For 8 crystals of space group P3m1 we list here the maximum zone-centre phonon frequency without LO shift, volume per atom, effective electron mass and band gap, which were obtained from calculations with PBEsol, carried out in Quantum ESPRESSO.

| crystal | max. phonon at Γ, no LO shift (cm⁻¹) | volume per atom (Å³) | electron mass (mₑ) | band gap (eV) |
|---|---|---|---|---|
| Si3PbC4 | 906.11 | 12.1 | 0.3 | 0.410 |
| GaBPN | 885.08 | 11.7 | 0.2 | 0.446 |
| Zn2TeSe | 213.68 | 25.1 | 0.1 | 0.450 |
| ZnBeHgTe3 | 462.98 | 28.1 | 0.1 | 0.474 |
| ZnCdSe2 | 209.48 | 25.2 | 0.1 | 0.626 |
| MgZnGeO3 | 560.89 | 13.1 | 0.8 | 0.772 |
| Hf2Si3C5 | 880.36 | 12.5 | 0.7 | 1.132 |
| CaZn2O3 | 585.45 | 13.4 | 0.2 | 1.209 |

The volume per atom and the effective electron mass tend to run in opposite directions: where the volume per atom is larger, the effective electron mass is mostly smaller. The tendency does not hold everywhere. Compared with GaBPN, MgZnGeO3 has the larger volume per atom (13.1 Å³ against 11.7 Å³) but an effective electron mass that is larger, 0.8 mₑ against 0.2 mₑ.